### Crystals that contain hafnium, calculated volume per atom and density

Calculations with PBE in the unnamed code were carried out for 14 crystals that contain hafnium. The table lists the resulting volume per atom and density. The mean atomic mass listed was obtained from the formula of each crystal.

| crystal | structure | volume per atom (Å³) | mean atomic mass (u) | density (g/cm³) |
|---|---|---|---|---|
| HfIn4SiO6 | C2 | 15.7 | 63.49 | 6.71 |
| Hf3SnSe8 | P2/m | 29.9 | 107.16 | 5.94 |
| KHf | CsCl type | 32.1 | 108.79 | 5.62 |
| Hf3C4 | Cmmm | 14.3 | 83.36 | 9.69 |
| HfNb2Si2O2 | I4/mmm | 14.4 | 64.64 | 7.46 |
| HfSi3 | I4/mmm | 15.8 | 65.69 | 6.89 |
| La3Hf | Fm-3m | 32.1 | 148.81 | 7.69 |
| HfB10 | P4/mmm | 9.6 | 26.05 | 4.53 |
| Hf2Si3 | R-3m | 17.3 | 88.25 | 8.47 |
| Hf3TiO8 | P-43m | 11.0 | 59.28 | 8.96 |
| HfF5 | Pmmm | 20.1 | 45.58 | 3.77 |
| HfH6 | I4/mmm | 8.7 | 26.36 | 5.04 |
| HfPb2 | I4/mmm | 25.8 | 197.63 | 12.74 |
| HfW | zinc blende | 29.0 | 181.17 | 10.36 |

Of the entries, 3 contain oxygen. Their mean volume per atom was 13.7 Å³, against 21.3 Å³ for the others. Crystals with a larger volume per atom generally had a higher mean atomic mass as well. HfF5 and Hf3C4 went against this trend. HfF5 had the larger volume per atom of the two (20.1 Å³ against 14.3 Å³), yet its mean atomic mass was lower: 45.58 u against 83.36 u. Comparing KHf with HfPb2 gave one more exception. For KHf, the volume per atom was larger (32.1 Å³ as opposed to 25.8 Å³), whereas the mean atomic mass was lower (108.79 u as opposed to 197.63 u).